### Calculated mean nearest-neighbour distance and surface energy of films with (110) faces

What follows is a table of 9 films with (110) faces together with their mean nearest-neighbour distance and surface energy, each value calculated with MACE-MPA-0 in MACE 0.3.16.

| crystal | crystal structure | film | mean nearest-neighbour distance (Å) | surface energy (J/m²) |
|---|---|---|---|---|
| MgCdSe2(110) | I-42d | 10.6 Å | 2.5791 | 0.36 |
| LiGaSe2(110) | I-42d | 10.4 Å | 2.4277 | 0.38 |
| Li3Sb(110) | Fm-3m | 4.6 Å | 2.6995 | 0.51 |
| ZnAu(110) | CsCl type | 11.2 Å | 2.7486 | 0.64 |
| SiGeO4(110) | I4_1md | 6.5 Å | 1.7792 | 0.94 |
| Al3CuRu(110) | I4mm | 4.4 Å | 2.5590 | 1.30 |
| HfFe2W(110) | P4/mmm | 4.2 Å | 2.4479 | 2.17 |
| CoNiB(110) | Fmmm | 3.6 Å | 1.9686 | 2.43 |
| Ta2RuW(110) | P4/mmm | 4.5 Å | 2.6482 | 2.56 |

Among all entries, Ta2RuW(110) shows the highest surface energy and MgCdSe2(110) the lowest surface energy, with values of 2.56 J/m² and 0.36 J/m² respectively. Within this set of crystals, the mean nearest-neighbour distance does not depend on the surface energy in any evident manner.